## Table: lattice parameter a and Debye temperature of crystals of space group Fm-3m that contain oxygen

The table below lists 7 crystals of space group Fm-3m that contain oxygen with their lattice parameter a and Debye temperature. All values were calculated with SevenNet-l3i5 in SevenNet.

| crystal | a (Å) | elastic Debye temperature (K) |
|---|---|---|
| Ba2ScZrO6 | 8.469 | 457 |
| Ba2ScHfO6 | 8.421 | 434 |
| K2TaBiO6 | 8.257 | 492 |
| Ba2ScTiO6 | 8.242 | 497 |
| Sr2ZrTiO6 | 8.136 | 575 |
| Ba2TiRuO6 | 8.090 | 505 |
| Ba2TiMnO6 | 8.015 | 543 |

The Debye temperature and the lattice parameter a tend to move in opposite directions: where the Debye temperature is higher, the lattice parameter a is usually smaller. Ba2ScZrO6 and Ba2ScHfO6 go against this tendency. With a Debye temperature of 457 K, Ba2ScZrO6 is above Ba2ScHfO6 (434 K), while the lattice parameter a of Ba2ScZrO6, 8.469 Å, is larger than that of Ba2ScHfO6, 8.421 Å.